### Calculated volume per atom and density of crystals that contain barium

For 16 crystals that contain barium, we calculated the volume per atom and density with CHGNet 0.3.0+D3(BJ), using the chgnet package, and gathered the results in the table. The mean atomic mass is not a calculated result. It follows directly from each crystal's formula.

```
crystal	mean atomic mass (u)	volume per atom (Å³)	density (g/cm³)
BaSrHf2O6 (P4/mmm)	67.79	14.3	7.863
BaEuHfTiO6 (F-43m)	61.16	13.3	7.638
BaSnO3 (cubic perovskite)	60.81	14.4	7.008
BaCuSb (P6_3/mmc)	107.55	28.0	6.379
Ba3Ti2SnO9 (Cmmm)	51.36	13.4	6.366
Ba3In2O6 (I4/mmm)	67.06	17.7	6.305
BaO (NiAs type)	76.66	21.1	6.042
Ba2ZrTiO6 (P4/mmm)	50.97	14.0	6.031
Ba3Cd2As4 (C2/m)	104.06	29.1	5.929
Ba2YGaTe5 (Cmc2_1)	119.03	34.0	5.814
BaSrZr2O6 (Imm2)	50.34	14.6	5.713
BaSrTi2O6 (P4/mmm)	41.67	12.4	5.559
BaSrTi2O6 (Amm2)	41.67	12.6	5.504
BaAlGeH (P3m1)	59.49	20.8	4.750
BaH2 (Pnma)	46.45	17.8	4.330
Ba2Si (antifluorite)	100.92	40.2	4.170
```

- Look down the table and a trend appears: crystals whose volume per atom is larger usually have a mean atomic mass that is higher.
- BaH2 and BaEuHfTiO6 go against this trend. BaH2 has the larger volume per atom (17.8 Å³ against 13.3 Å³), yet its mean atomic mass is lower, at 46.45 u against 61.16 u.
- The 10 crystals that contain oxygen have a mean volume per atom of 14.8 Å³, compared with 28.3 Å³ for the rest.
- No crystal in the table exceeds the volume per atom of Ba2Si, at 40.2 Å³, and none falls below that of BaSrTi2O6 (P4/mmm), at 12.4 Å³.